### Band gap, mean nearest-neighbour distance and density for a set of crystals that contain hydrogen

For 8 crystals that contain hydrogen, we calculated band gap, mean nearest-neighbour distance and density with PBE, using VASP 6.6.1. The results are given in the following table. Note on the table: the mean atomic mass follows from the formula and is not an output of the calculations.

```
crystal,band gap (eV),mean nearest-neighbour distance (Å),mean atomic mass (u),density (g/cm³)
Li2PtH2 (I4/mmm),0.0,1.79,42,6.991
ZrHfH2 (Pmm2),0.0,2.02,68,8.825
LiAg3Pd2H4 (Amm2),0.0,1.84,55,7.965
ZnCdH4 (Cmmm),0.4,1.87,30,4.864
KAgH2O2 (Pm),1.1,1.48,30,3.471
CsCaH3 (cubic perovskite),3.2,2.50,35,2.958
Cs4HBr2F (Cmmm),3.2,3.17,89,3.871
AlHO2 (Pnma),5.6,1.39,15,3.293
```

The band gap and the density tend to move in opposite directions: a larger band gap usually comes with a lower density. An exception is found in Cs4HBr2F and KAgH2O2. The band gap is 3.2 eV for Cs4HBr2F and 1.1 eV for KAgH2O2, so Cs4HBr2F has the larger band gap, while its density, 3.871 g/cm³, is higher than that of KAgH2O2, 3.471 g/cm³.

Calculations of this kind do not show whether all of these crystals can be made, and some of them exist only on paper.